15 crystals of space group P2/m, each with its density and Poisson's ratio. The numbers come from my EAM calculations in LAMMPS.

```
crystal    density (g/cm³)  Poisson's ratio
AgW3                16.464             0.31
Fe2CoNi              8.329             0.35
TaW2Mo              16.438             0.30
CoNiPt              14.383             0.38
Al5Ag                4.036             0.36
FeCo2Pt             12.912             0.38
TiTa7               15.179             0.34
FeCo2Ni              8.649             0.34
FeCo2Pd              9.415             0.35
NiMo3                9.621             0.29
Co2CuAg3             9.654             0.41
Fe7Co5Ni2            8.343             0.34
Co2CuAg              9.186             0.36
AgMo3               10.014             0.29
CoNiPt2             16.486             0.37
```

The density and the Poisson's ratio show no clear connection here. Replacing one element by the next in its group raises the Poisson's ratio each time: FeCo2Ni 0.34, FeCo2Pd 0.35, FeCo2Pt 0.38.